Computed volume per atom and density for a set of crystals of space group I-4

For 6 crystals of space group I-4, the table reports volume per atom and density as obtained from calculations with r2SCAN. These calculations were carried out in VASP 6.6.1. The mean atomic mass requires no calculation beyond the formula of each crystal.

| crystal | volume per atom (Å³) | density (g/cm³) | mean atomic mass (u) |
|---|---|---|---|
| Al2CdAu4 | 21.70 | 10.4 | 136.3 |
| Ag2HgSiSe4 | 25.92 | 6.1 | 95.0 |
| Cu2ZnSnSe4 | 23.11 | 5.6 | 78.4 |
| BeCu2GeSe4 | 20.25 | 5.4 | 65.6 |
| BeCu2SnS4 | 18.36 | 4.3 | 47.9 |
| TaO4F | 10.21 | 7.2 | 44.0 |

The volume per atom ranges from 10.21 Å³ for TaO4F to 25.92 Å³ for Ag2HgSiSe4. Where the mean atomic mass is higher, the volume per atom is usually larger as well. One exception concerns Al2CdAu4 and Ag2HgSiSe4. Of the two, Al2CdAu4 has the higher mean atomic mass, at 136.3 u compared with 95.0 u. Its volume per atom of 21.70 Å³ is nevertheless smaller than the 25.92 Å³ found for Ag2HgSiSe4. The mean volume per atom is 23.09 Å³ over the 3 crystals that contain selenium. Over all other crystals it is 16.76 Å³.